This section reports density and mean nearest-neighbour distance of 14 crystals that contain lutetium, computed with MACE-MPA-0 in MACE 0.3.16. Unlike the other columns, the mean atomic mass is obtained from the formula and not computed.

| crystal | density (g/cm³) | mean nearest-neighbour distance (Å) | mean atomic mass (u) |
|---|---|---|---|
| LuHO2 (Pmn2_1) | 7.969 | 1.46 | 51.99 |
| LuNbO4 (I4_1/a) | 7.519 | 1.97 | 55.31 |
| Lu2Ge2O7 (Fd-3m) | 8.335 | 1.98 | 55.20 |
| LuHf2TaO8 (I-4) | 10.106 | 2.01 | 70.07 |
| LuY2ScO6 (Cm) | 5.709 | 2.14 | 49.37 |
| LuH2 (fluorite) | 9.354 | 2.17 | 59.00 |
| LuYO3 (I4/mcm) | 7.427 | 2.19 | 62.37 |
| LuAlN2 (P4/mmm) | 8.432 | 2.24 | 57.49 |
| LiLuO2 (R-3m) | 7.627 | 2.24 | 53.48 |
| LuIn2N3 (Immm) | 9.533 | 2.34 | 74.44 |
| La5LuO9 (R3) | 7.035 | 2.35 | 67.57 |
| LuCoCuP2 (I-4m2) | 8.618 | 2.41 | 71.88 |
| Lu2Se2S (P-6m2) | 6.294 | 2.73 | 107.99 |
| RbLuSe2 (R-3m) | 5.781 | 3.00 | 104.59 |

Of the crystals listed, RbLuSe2 has the largest mean nearest-neighbour distance, at 3.00 Å, and LuHO2 the smallest, at 1.46 Å. In general, the mean atomic mass is higher where the mean nearest-neighbour distance is larger. The relation is a tendency, not a rule. LiLuO2 and LuHf2TaO8 do not follow this tendency. LiLuO2 has the larger mean nearest-neighbour distance (2.24 Å against 2.01 Å), but its mean atomic mass (53.48 u) is lower than that of LuHf2TaO8 (70.07 u).